**Data for crystals that contain silicon: mean nearest-neighbour distance and minimum direct gap**

In the table below, 8 crystals that contain silicon are listed together with their mean nearest-neighbour distance and minimum direct gap, which were calculated with r2SCAN using VASP.

<table>
<tr><th>crystal</th><th>mean nearest-neighbour distance (Å)</th><th>minimum direct gap (eV)</th></tr>
<tr><td>Si5Ge7 (Cm)</td><td>2.388</td><td>0.620</td></tr>
<tr><td>LiSiBSe4 (I-4)</td><td>2.174</td><td>2.992</td></tr>
<tr><td>Zr2SiSnO8 (Imm2)</td><td>1.913</td><td>3.100</td></tr>
<tr><td>ZrHf2SiO8 (C222)</td><td>1.911</td><td>4.521</td></tr>
<tr><td>MgSiN2 (I-42d)</td><td>1.835</td><td>4.274</td></tr>
<tr><td>Y3Si6N11 (P4bm)</td><td>1.811</td><td>3.530</td></tr>
<tr><td>Si2GeO6 (C2/c)</td><td>1.640</td><td>4.636</td></tr>
<tr><td>MgSiP2O8 (Amm2)</td><td>1.581</td><td>4.477</td></tr>
</table>

The largest mean nearest-neighbour distance in the table is found for Si5Ge7 (2.388 Å), the smallest for MgSiP2O8 (1.581 Å). As a rule, the crystals with the larger minimum direct gap are those with the smaller mean nearest-neighbour distance. An exception is found in ZrHf2SiO8 and Y3Si6N11: ZrHf2SiO8 has the larger minimum direct gap of the two (4.521 eV against 3.530 eV), yet its mean nearest-neighbour distance is larger than that of Y3Si6N11 (1.911 Å against 1.811 Å).